The following table holds calculated minimum direct gaps for 8 crystals of space group P3m1. The calculations used AM05 and were run in Quantum ESPRESSO. The structures entering these calculations are those obtained earlier by relaxation with r2SCAN. The mean atomic mass requires no calculation of the crystal. It follows from the formula alone.

| crystal | minimum direct gap (eV) | mean atomic mass (u) |
|---|---|---|
| Al5In3Sb8 | 0.346 | 91 |
| Cd5HgS6 | 0.643 | 80 |
| Al2InAs3 | 0.780 | 66 |
| Zn2SeS | 1.396 | 60 |
| Al3SbAsP | 0.658 | 51 |
| MgZnCd2O4 | 0.267 | 47 |
| Al5In3N8 | 0.492 | 37 |
| CaZn2O3 | 1.240 | 36 |

The largest minimum direct gap in the table belongs to Zn2SeS, the smallest minimum direct gap to MgZnCd2O4. The table shows no clear relation between mean atomic mass and minimum direct gap. Among the crystals, 3 contain zinc. Their minimum direct gaps average 0.968 eV, those of the others 0.584 eV.